# Calculation of Young's modulus, bulk modulus, Debye temperature and formation energy for crystals that contain molybdenum

For 10 crystals that contain molybdenum, the Young's modulus, bulk modulus, Debye temperature and formation energy were calculated with VASP 6.6.1 at the r2SCAN level. The results are given in the table.

| crystal | structure | Young's modulus (GPa) | bulk modulus (GPa) | elastic Debye temperature (K) | formation energy (eV/atom) |
|---|---|---|---|---|---|
| NbMoC2 | P4/mmm | 490.2 | 327.0 | 732.10 | -0.30 |
| MoN | WC type | 466.3 | 369.5 | 687.31 | -0.44 |
| WMo | Cmme | 373.6 | 296.2 | 415.61 | 0.00 |
| MoP | WC type | 362.6 | 229.8 | 607.31 | -0.70 |
| TiMoN2 | P4/mmm | 332.2 | 323.1 | 646.64 | -1.08 |
| ZrMoSi | Pnma | 270.4 | 187.6 | 502.91 | -0.77 |
| Ni2Mo | Immm | 264.8 | 253.7 | 464.53 | -0.04 |
| VNi4Mo | Pmmm | 249.9 | 242.5 | 474.03 | -0.13 |
| TaMo | Cmmm | 214.0 | 236.6 | 314.40 | -0.10 |
| BeMoO4 | F-43m | 77.6 | 86.0 | 431.33 | -2.40 |

The highest Debye temperature in the table is found for NbMoC2 (732.10 K), and the lowest for TaMo (314.40 K). Where the Young's modulus is higher, the Debye temperature is mostly higher too. A departure from this tendency is seen for WMo and ZrMoSi. Although the Young's modulus of WMo (373.6 GPa) is higher than that of ZrMoSi (270.4 GPa), its Debye temperature is lower, at 415.61 K against 502.91 K.